This table covers 7 crystals that contain mercury. For each of them it gives the maximum zone-centre phonon frequency without LO shift, Debye temperature, volume per atom and shear modulus. The values come from Stillinger-Weber calculations run in LAMMPS 22 Jul 2025.

```
crystal            max. phonon at Γ, no LO shift (cm⁻¹)  elastic Debye temperature (K)  volume per atom (Å³)  shear modulus (GPa)
Cd4HgSe5 (P6_3mc)                                   258                          233.3                  27.8                 28.4
CdHgSeS (Pmm2)                                      354                          229.0                  26.4                 28.1
Zn4Hg2Te4SeS (C2)                                   396                          199.0                  27.6                 20.9
Hg5SeS4 (I-4m2)                                     346                          194.0                  25.7                 22.9
ZnCd2HgTe4 (P3m1)                                   262                          177.9                  32.4                 18.6
Cd2Hg2Te3S (Pm)                                     329                          173.4                  31.4                 18.5
CdHg2Te2S (P3m1)                                    320                          170.6                  30.6                 18.5
```

The shear modulus and the Debye temperature tend to rise together. This holds for most, though not necessarily all, entries. Compare Hg5SeS4 with Zn4Hg2Te4SeS. Hg5SeS4 has the higher shear modulus of the two, 22.9 GPa against 20.9 GPa. Its Debye temperature is still lower, 194.0 K against 199.0 K. This pair is an exception.